The following table holds calculated values. It gives the bulk modulus, Poisson's ratio and elastic constant C11 for 12 crystals of space group R3m that contain sulfur. The calculations used MACE-MPA-0 in MACE.

| crystal | bulk modulus (GPa) | Poisson's ratio | C11 (GPa) |
|---|---|---|---|
| MgAlGa3CdS8 | 79 | 0.3421 | 132.36 |
| Zn3CdSe2S2 | 57 | 0.3166 | 93.16 |
| Zn2TeS | 49 | 0.3109 | 82.02 |
| Cd4SnTeS4 | 58 | 0.3422 | 80.99 |
| Zn4Te2SeS | 47 | 0.3080 | 78.81 |
| GdAgS2 | 37 | 0.3928 | 74.10 |
| Mg2TeS | 46 | 0.3484 | 71.86 |
| YTlSeS | 36 | 0.2495 | 71.39 |
| Mg5Te4S | 41 | 0.3517 | 63.71 |
| Mn2Hg2SeS3 | 43 | 0.3768 | 63.55 |
| Mn4Te2SeS | 37 | 0.3224 | 60.07 |
| Sn4Te3S5 | 28 | 0.2674 | 53.41 |

In most cases, the crystal with the higher bulk modulus also has the higher elastic constant C11. Mn2Hg2SeS3 and GdAgS2 form an exception. Mn2Hg2SeS3 has the higher bulk modulus of the two, with 43 GPa against 37 GPa. Its elastic constant C11, however, is lower, with 63.55 GPa against 74.10 GPa. The mean bulk modulus is 65 GPa for the 3 crystals that contain cadmium. It is 40 GPa for all other crystals.